Calculated c-axis Drude plasma energy, electron–phonon coupling constant and volume per atom of crystals of two elements

For this report I calculated the c-axis Drude plasma energy, electron–phonon coupling constant and volume per atom of 11 crystals of two elements with r2SCAN, using the unnamed code, and the results are collected in the table.

```
crystal,c-axis Drude plasma energy (eV),electron–phonon coupling λ,volume per atom (Å³)
HfB2 (P6/mmm),4.7,0.14,9.88
Cu3Au (I4/mmm),8.7,0.16,13.04
TaW2 (P-3m1),7.1,0.19,16.45
MoP (WC type),6.1,0.28,14.42
ZnCu (NiAs type),9.4,0.28,12.50
AlRu (CsCl type),8.0,0.39,13.25
Ta3Mo2 (R-3m),5.6,0.41,16.93
Ag3Sn (I4/mmm),6.7,0.44,18.87
ScTi5 (P-62m),2.6,0.45,18.29
Ta3Mo2 (I4/mmm),6.1,0.56,16.90
In3Au2 (P-3m1),7.3,0.78,23.24
```

There is a rough trend in the table. The crystals with a larger volume per atom usually also have a larger electron–phonon coupling constant. An example that breaks the pattern is TaW2 compared with AlRu. Its volume per atom (16.45 Å³) is larger than that of AlRu (13.25 Å³), and still its electron–phonon coupling constant (0.19) is smaller than the 0.39 of AlRu. Likewise, Ag3Sn has a larger volume per atom than Ta3Mo2 (I4/mmm) (18.87 Å³ and 16.90 Å³), while the electron–phonon coupling constant I calculated for Ag3Sn, 0.44, is smaller than the 0.56 I got for Ta3Mo2 (I4/mmm). At the top of the range for volume per atom is In3Au2 with 23.24 Å³, and at the bottom is HfB2 with 9.88 Å³.